For 18 films that contain oxygen, the table gives surface energy, minimum direct gap and electron affinity as calculated with r2SCAN in VASP 6.6.1.

```
crystal           crystal structure    film  surface energy (J/m²)  minimum direct gap (eV)  electron affinity (eV)
MgZnO2(11-20)                  R-3m   7.5 Å                   2.12                     1.28                   3.678
Ta2O5(001)                     C2/c  10.7 Å                   1.76                     3.38                   5.397
Sc2HfGeO7(010)                   Cm   4.4 Å                   1.41                     3.87                   2.169
LuGaO3(11-20)                   R3c  10.8 Å                   1.37                     3.37                   3.515
NbAlO4(010)                P2_12_12   9.9 Å                   1.31                     2.77                   4.055
GaCuO2(11-20)                  R-3m   7.4 Å                   1.22                     0.92                   3.792
ScInCu2O4(11-20)              P-3m1   8.1 Å                   1.13                     0.81                   3.599
MgO(001)                  rock salt   8.4 Å                   1.10                     4.24                   1.204
ScAsO4(110)                I4_1/amd   4.8 Å                   0.95                     3.99                   4.235
HfTiO4(100)                   I-4m2   7.8 Å                   0.89                     3.74                   3.714
ZnCdO2(11-20)                   R3m   6.9 Å                   0.83                     1.17                   4.644
GeSnO4(001)                  I4_1/a   8.0 Å                   0.82                     1.96                   6.342
Sb2O3(001)                     Pccn   8.1 Å                   0.80                     2.47                   3.419
La2O3(0001)                   P-3m1   6.0 Å                   0.80                     4.51                   1.393
Lu4S5O(100)                      C2   4.9 Å                   0.74                     2.65                   3.002
Zn2CdO3(110)                 I4/mmm   4.5 Å                   0.66                     1.80                   4.238
AlInCu2O4(10-10)              P-3m1  10.6 Å                   0.57                     1.15                   4.205
CsClO3(11-20)                   R3m   6.3 Å                   0.18                     6.03                   0.581
```

Of all entries, MgZnO2(11-20) has the highest surface energy (2.12 J/m²) and CsClO3(11-20) the lowest (0.18 J/m²). Here the electron affinity says little about the surface energy. The electron affinity hardly differs between MgZnO2(11-20) (3.678 eV) and HfTiO4(100) (3.714 eV), while the surface energy does (2.12 J/m² against 0.89 J/m²).